Films with (001) faces that contain molybdenum: density of states near the Fermi level and work function

Below are 8 films with (001) faces that contain molybdenum with their density of states near the Fermi level and work function, calculated with LDA using SIESTA.

| crystal | crystal structure | film | DOS within 0.2 eV of the Fermi level (states/eV per atom) | work function (eV) |
|---|---|---|---|---|
| Nb3Mo2B5(001) | – | 8 Å, Mo at the surface | 0.57 | 4.23 |
| W2Mo(001) | Fmmm | 20.0 Å | 0.62 | 4.75 |
| MoB(001) | Cmcm | 6.1 Å | 0.66 | 4.44 |
| Ti3Mo2Ge10(001) | – | 11 Å, Mo at the surface | 0.72 | 4.62 |
| Pt2Mo(001) | Immm | 16.5 Å | 0.76 | 5.43 |
| PtMo(001) | Pmma | 4.9 Å | 0.81 | 5.27 |
| WMo2(001) | Fmmm | 6.7 Å | 0.96 | 4.66 |
| Nb2WMo2(001) | C2/m | 8.2 Å | 1.01 | 3.77 |

The range of density of states near the Fermi level runs from 0.57 states/eV per atom for Nb3Mo2B5(001) up to 1.01 states/eV per atom for Nb2WMo2(001). There is no obvious link between the density of states near the Fermi level and the work function here. In the table, 3 crystals contain tungsten. Their mean density of states near the Fermi level is 0.86 states/eV per atom, compared with 0.70 states/eV per atom for the rest.